For 9 point defects in crystals that contain aluminium, the distance to the site's neighbours, substitution energy and change in volume per atom were calculated with SevenNet-0. The calculations were run in SevenNet, and the results are collected in the table.

\begin{tabular}{lrrrrr}
\hline
crystal & crystal structure & defect & mean distance to neighbours (Å) & substitution energy (eV) & change in volume (\%) \\
\hline
AlGaCu2O4 & P-3m1 & Si-doped, cell of 32 atoms & 1.83 & -1.70 & -2.0 \\
Al2SiO5 & Pnma & In-doped, cell of 32 atoms & 2.00 & 4.84 & 2.8 \\
AlAgO2 & P6\_3/mmc & S-doped, cell of 32 atoms & 2.31 & 3.46 & 3.7 \\
LaAl3Au & I4mm & Si-doped, cell of 25 atoms & 2.58 & 0.09 & -0.6 \\
Cr4AlCuS8 & F-43m & Br-doped, cell of 28 atoms & 2.59 & 0.37 & 1.9 \\
SrLaAlO4 & I4mm & Br-doped, cell of 35 atoms & 2.64 & 3.98 & 4.8 \\
Al2Cu2Ag & R3m & Ga-doped, cell of 35 atoms & 2.80 & 0.09 & 0.2 \\
Al10WMo & P312 & In-doped, cell of 36 atoms & 2.87 & 1.07 & 1.1 \\
Mg6AlSn & P-6m2 & In-doped, cell of 24 atoms & 3.17 & 0.02 & 0.8 \\
\hline
\end{tabular}

Crystals with a higher substitution energy tend to have a larger change in volume per atom as well. Si-doped LaAl3Au and In-doped Mg6AlSn go against this. Although the substitution energy of Si-doped LaAl3Au (0.09 eV) is higher than that of In-doped Mg6AlSn (0.02 eV), a smaller change in volume per atom is obtained for Si-doped LaAl3Au: -0.6 % against 0.8 %. The change in volume per atom of Br-doped SrLaAlO4, 4.8 %, is the largest value in the table. At the other end, -2.0 % is obtained for Si-doped AlGaCu2O4.

In the defect energies, the defects are neutral and the atoms are exchanged with the pure elements.